For 13 crystals of three elements, the density of states near the Fermi level and Fermi velocity were calculated at the MS2 level in VASP. The results are tabulated below. Structural relaxation had been done separately, with PBEsol. The mean atomic mass listed was obtained from the formula of each crystal.

```
crystal,mean atomic mass (u),DOS within 0.2 eV of the Fermi level (states/eV per atom),mean Fermi velocity (×10⁵ m/s)
Ge2SnAs (Pmm2),85,0.4,9.66
GeSn2C (Pmm2),81,0.3,7.84
ZrInCu2 (Heusler),83,0.3,7.16
Ni2CuSn (Heusler),75,0.5,6.47
Hg2TeS (R-3m),140,0.5,5.86
MnGa2Co (P4/mmm),63,0.4,4.84
TiInAg2 (Heusler),95,0.5,4.03
ZnRuP2 (R3m),57,0.7,3.79
Ti2PtRh (P4/mmm),98,1.1,3.61
MnGa2Fe (P4/mmm),63,0.6,3.37
Cu2NCl (P3m1),44,0.6,3.13
MnCoPb (half-Heusler),107,1.1,2.88
Ni2RhMo (P3m1),79,1.3,2.62
```

Crystals with a higher Fermi velocity generally had a lower density of states near the Fermi level. Against the tendency, Ge2SnAs shows a higher Fermi velocity than ZrInCu2 (9.66 ×10⁵ m/s vs. 7.16 ×10⁵ m/s), while its density of states near the Fermi level is higher (0.4 states/eV per atom vs. 0.3 states/eV per atom).

Of all entries, Ge2SnAs had the highest Fermi velocity (9.66 ×10⁵ m/s) and Ni2RhMo the lowest (2.62 ×10⁵ m/s). Of the entries, 3 contain tin. Their mean Fermi velocity was 7.99 ×10⁵ m/s, against 4.13 ×10⁵ m/s for the others.